# Calculated electron mean free path at 300 K, c-axis Drude plasma energy and phonon-limited resistivity at 300 K for crystals that contain rhodium

What follows is a table of electron mean free path at 300 K, c-axis Drude plasma energy and phonon-limited resistivity at 300 K for 7 crystals that contain rhodium, all of it calculated with PBEsol in the unnamed plane-wave code.

\begin{tabular}{lrrr}
\hline
crystal & electron mean free path at 300 K (nm) & c-axis Drude plasma energy (eV) & resistivity from phonons at 300 K (μΩ cm) \\
\hline
LaRhSi3 (I4mm) & 7 & 3.8 & 28 \\
BaRh2As2 (I4/mmm) & 4 & 4.3 & 35 \\
AuRhSn2 (P-3m1) & 9 & 5.0 & 12 \\
PtRh3 (P-6m2) & 4 & 7.9 & 12 \\
Al3NiRh2 (P4/mmm) & 22 & 4.7 & 10 \\
AgRh (P3m1) & 8 & 4.5 & 13 \\
SrRh2P2 (I4/mmm) & 5 & 4.4 & 32 \\
\hline
\end{tabular}

Crystals with a higher c-axis Drude plasma energy mostly turn out to have a lower phonon-limited resistivity at 300 K. PtRh3 and Al3NiRh2 break the pattern. With 7.9 eV, PtRh3 has the higher c-axis Drude plasma energy (against 4.7 eV for Al3NiRh2), while its phonon-limited resistivity at 300 K of 12 μΩ cm is higher than the 10 μΩ cm of Al3NiRh2. The c-axis Drude plasma energies range from 3.8 eV for LaRhSi3 up to 7.9 eV for PtRh3.